Below are 14 films with (001) faces with their band gap, electron affinity and ionisation energy, all calculated with HSE06@PBE using GPAW. Before these calculations, the crystal structures were relaxed with PBE.

\begin{tabular}{lrrrrr}
\hline
crystal & crystal structure & film & band gap (eV) & electron affinity (eV) & ionisation energy (eV) \\
\hline
PbS(001) & rock salt & 15.1 Å & 1.276 & 3.46 & 4.740 \\
Si3Ge(001) & P2/m & 6.8 Å, H-capped & 1.721 & 3.28 & 5.005 \\
Mg2TeSe(001) & – & 12 Å, Se at the surface & 1.734 & 3.53 & 5.266 \\
GeSnO4(001) & P2\_1/c & 5.0 Å & 2.329 & 6.37 & 8.703 \\
ZnS2(001) & Pa-3 & 6.0 Å & 2.502 & 3.35 & 5.856 \\
BaSiN2(001) & Cmce & 11.5 Å & 2.951 & 1.01 & 3.966 \\
SrO(001) & rock salt & 13.0 Å & 3.810 & 1.04 & 4.852 \\
Rb2KI3(001) & – & 11 Å, Rb at the surface & 4.801 & 1.37 & 6.170 \\
MgO(001) & rock salt & 4.3 Å & 4.827 & 1.73 & 6.560 \\
ZrO2(001) & I4\_1/amd & 16.2 Å & 5.043 & 2.11 & 7.155 \\
KBr(001) & rock salt & 10.1 Å & 5.359 & 1.39 & 6.751 \\
HfO2(001) & I4\_1/amd & 13.2 Å & 5.392 & 1.76 & 7.150 \\
Li2CO3(001) & C2/c & 11.5 Å & 6.805 & 0.72 & 7.526 \\
NaF(001) & rock salt & 11.7 Å & 7.684 & 0.94 & 8.626 \\
\hline
\end{tabular}

Of these, NaF(001) has the largest band gap (7.684 eV) and PbS(001) the smallest band gap (1.276 eV). Where the band gap is larger, the electron affinity tends to be smaller. HfO2(001) breaks this tendency: its band gap is larger than that of BaSiN2(001) (5.392 eV against 2.951 eV), yet its electron affinity is larger (1.76 eV against 1.01 eV).